## Table of lattice parameter c, shear modulus and formation energy for crystals of space group Pmn2_1 that contain tellurium

So far I have finished 6 crystals of space group Pmn2_1 that contain tellurium. The table shows their lattice parameter c, shear modulus and formation energy, all calculated with PET-OMat-S in UPET 0.3.1.

```
crystal     c (Å)  shear modulus (GPa)  formation energy (eV/atom)
FeTeSe       6.02                   74                       -0.25
Zn3TeN4      5.44                   71                        0.20
Co2TeC       5.34                   44                        0.25
FeTeS        5.86                   77                       -0.27
MnCdTe2      7.50                   12                       -0.29
CuAgAs2Te2   5.96                   14                       -0.02
```

Co2TeC comes out with the highest formation energy in the table, 0.25 eV/atom, while the lowest formation energy, -0.29 eV/atom, belongs to MnCdTe2. On the whole, a smaller lattice parameter c is mostly found in the crystals whose formation energy is higher. I note an exception in FeTeSe compared with FeTeS: its formation energy is higher (-0.25 eV/atom versus -0.27 eV/atom), while its lattice parameter c is larger (6.02 Å versus 5.86 Å).